Using VASP 6.6.1, I obtained the lattice parameter a, elastic constant C44, transverse speed of sound and minimum direct gap of 6 crystals of space group P-31m at the PBE level. These calculated values are listed in the table.

\begin{tabular}{lrrrr}
\hline
crystal & a (Å) & C44 (GPa) & transverse speed of sound (km/s) & minimum direct gap (eV) \\
\hline
PbSb2O6 & 5.382 & 35.34 & 2.561 & 2.35 \\
Li2SnF6 & 5.033 & 40.25 & 2.924 & 5.08 \\
PbAs2O6 & 4.976 & 40.11 & 2.936 & 2.55 \\
CdAs2O6 & 4.928 & 35.99 & 3.213 & 2.21 \\
SrAs2O6 & 4.954 & 42.77 & 3.502 & 3.52 \\
CaAs2O6 & 4.919 & 45.37 & 3.797 & 3.60 \\
\hline
\end{tabular}

The minimum direct gap ranges from 2.21 eV for CdAs2O6 to 5.08 eV for Li2SnF6. As a rule, though not without exception, a crystal with a higher elastic constant C44 also has a larger minimum direct gap here. An exception is CdAs2O6: its elastic constant C44 of 35.99 GPa is higher than that of PbSb2O6 (35.34 GPa), but its minimum direct gap is smaller, 2.21 eV compared with 2.35 eV. A similar elastic constant C44 does not imply a similar minimum direct gap here. The elastic constant C44 of Li2SnF6 is 40.25 GPa and that of PbAs2O6 is 40.11 GPa, but their minimum direct gaps are 5.08 eV and 2.55 eV.